Calculations with PBEsol in PySCF have now been completed for 9 films that contain sulfur, and the table presents the resulting ionisation energy, electron affinity and band gap. The structures used here were relaxed beforehand with r2SCAN.

```json
[
  {"crystal": "PtS(101)", "crystal structure": "P4_2/mmc", "film": "9.0 Å", "ionisation energy (eV)": 5.32, "electron affinity (eV)": 5.13, "band gap (eV)": 0.19},
  {"crystal": "Zr2HfS6(0001)", "crystal structure": "P-3m1", "film": "8.7 Å", "ionisation energy (eV)": 5.58, "electron affinity (eV)": 4.90, "band gap (eV)": 0.68},
  {"crystal": "SnPb4Se3S2(11-20)", "crystal structure": "R-3m", "film": "8.5 Å", "ionisation energy (eV)": 4.41, "electron affinity (eV)": 3.53, "band gap (eV)": 0.88},
  {"crystal": "Cd2SeS(10-10)", "crystal structure": "P6_3mc", "film": "11.0 Å", "ionisation energy (eV)": 5.61, "electron affinity (eV)": 4.72, "band gap (eV)": 0.89},
  {"crystal": "PbSnS2(010)", "crystal structure": "Amm2", "film": "8.1 Å", "ionisation energy (eV)": 5.17, "electron affinity (eV)": 4.14, "band gap (eV)": 1.03},
  {"crystal": "Cd3Se2S(010)", "crystal structure": "Cmc2_1", "film": "3.7 Å", "ionisation energy (eV)": 5.71, "electron affinity (eV)": 3.81, "band gap (eV)": 1.90},
  {"crystal": "ZnPbS2(11-20)", "crystal structure": "R3m", "film": "3.9 Å", "ionisation energy (eV)": 5.29, "electron affinity (eV)": 3.34, "band gap (eV)": 1.95},
  {"crystal": "KInS2(11-20)", "crystal structure": "R-3m", "film": "3.9 Å", "ionisation energy (eV)": 5.22, "electron affinity (eV)": 2.61, "band gap (eV)": 2.61},
  {"crystal": "Li2S(110)", "crystal structure": "antifluorite", "film": "10.1 Å", "ionisation energy (eV)": 5.61, "electron affinity (eV)": 2.08, "band gap (eV)": 3.54}
]
```

Where the band gap is larger, the electron affinity is usually smaller. One departure from the trend concerns PbSnS2(010) and SnPb4Se3S2(11-20). With a band gap of 1.03 eV, PbSnS2(010) lies above SnPb4Se3S2(11-20) at 0.88 eV, but its electron affinity, 4.14 eV, is larger than that of SnPb4Se3S2(11-20), 3.53 eV. The largest band gap in the table belongs to Li2S(110) (3.54 eV), the smallest to PtS(101) (0.19 eV).